The lattice parameter a, formation energy and degree of spin polarisation near the Fermi level of 10 crystals of space group I4/m were determined by PBEsol calculations in VASP and are presented below.

```
crystal,a (Å),formation energy (eV/atom),degree of spin polarisation (%)
La2InRuO6,5.6306,-2.321,97.76
Ca2HfRuO6,5.4829,-2.670,97.34
La2GaRuO6,5.4759,-2.479,92.56
ZrRuPb2O6,5.6627,-1.819,83.33
La2AlRuO6,5.4123,-2.808,82.74
Sr2CaRuO6,5.6666,-2.287,81.87
NbRuPb2O6,5.6078,-1.684,69.72
TiRuPb2O6,5.5352,-1.738,51.68
CuWPb2O6,5.3348,-1.478,43.79
Ta4VN5,6.8716,-1.106,28.32
```

Of all entries, La2InRuO6 shows the highest degree of spin polarisation near the Fermi level, 97.76 %, whereas the degree of spin polarisation near the Fermi level of Ta4VN5, 28.32 %, is the lowest. In general, the degree of spin polarisation near the Fermi level is lower where the formation energy is higher, although the relation is not strict. This tendency is not without exceptions. Although La2InRuO6 has the higher formation energy (-2.321 eV/atom against -2.808 eV/atom for La2AlRuO6), its degree of spin polarisation near the Fermi level of 97.76 % is higher than that of La2AlRuO6, 82.74 %. Along La2AlRuO6 82.74 %, La2GaRuO6 92.56 %, La2InRuO6 97.76 %, the degree of spin polarisation near the Fermi level grows with each step down the group. For the 3 entries that contain lanthanum, the mean degree of spin polarisation near the Fermi level amounts to 91.02 %, as against 65.15 % for the rest.